UPET 0.3.1 calculations at the PET-OMAD-S level gave the lattice parameter b, minimum optical phonon frequency, transverse speed of sound and lattice parameter a of 9 crystals of space group P2 that contain oxygen shown in the table.

| crystal | b (Å) | min. optical phonon at Γ (cm⁻¹) | transverse speed of sound (km/s) | a (Å) |
|---|---|---|---|---|
| TaAl2PO8 | 5.2594 | 179.95 | 4.3 | 4.3688 |
| TaVAl2O8 | 5.4186 | 134.38 | 3.8 | 4.4381 |
| TaAl2SbO8 | 5.4416 | 142.56 | 4.0 | 4.5276 |
| LiAlW2O8 | 5.5906 | 101.73 | 3.0 | 4.5404 |
| TaAl2BiO8 | 5.5082 | 118.04 | 3.4 | 4.5968 |
| MgZnW2O8 | 5.6966 | 91.67 | 2.8 | 4.6890 |
| ZnCdW2O8 | 5.8358 | 70.78 | 2.2 | 4.8399 |
| CaZnW2O8 | 5.8356 | 64.64 | 2.0 | 4.9063 |
| CdHgW2O8 | 5.9249 | 60.57 | 1.8 | 5.0848 |

CdHgW2O8 has the largest lattice parameter a (5.0848 Å) and TaAl2PO8 the smallest (4.3688 Å). A higher minimum optical phonon frequency usually goes together with a smaller lattice parameter a in this table.

This does not hold for TaAl2SbO8 and TaVAl2O8: TaAl2SbO8 has the higher minimum optical phonon frequency of the two, 142.56 cm⁻¹ compared with 134.38 cm⁻¹, while its lattice parameter a of 4.5276 Å is larger than the 4.4381 Å of TaVAl2O8. The 5 crystals that contain aluminium have a mean lattice parameter a of 4.4943 Å. For the others, the mean is 4.8800 Å.